Calculated distance to the site's neighbours and change in volume per atom of point defects in crystals that contain silver

Below are 8 point defects in crystals that contain silver with their distance to the site's neighbours and change in volume per atom. Every value comes from an LDA calculation in Quantum ESPRESSO.

| crystal | crystal structure | defect | mean distance to neighbours (Å) | change in volume (%) |
|---|---|---|---|---|
| Ag2Au2PdSb | P-4m2 | 25% Cd | 2.80 | 0.93 |
| Mg2Cu3Ag | R-3m | 16.7% Au | 2.58 | 4.41 |
| Cd2AgAu | Heusler | 25% Zn | 2.81 | -0.43 |
| NiAg5Sn2 | Pmm2 | 25% Ge | 2.79 | -0.88 |
| Ag2F | CdI2 type | O-doped, cell of 27 atoms | 2.32 | -0.50 |
| LiAg7 | Fm-3m | 14.3% In | 2.84 | 3.38 |
| Al6NiAg2Pt | Cm | 16.7% Si | 2.81 | -0.69 |
| AgCl | rock salt | Zn-doped, cell of 32 atoms | 2.48 | 0.25 |

Knowing the change in volume per atom of a crystal here says little about its distance to the site's neighbours.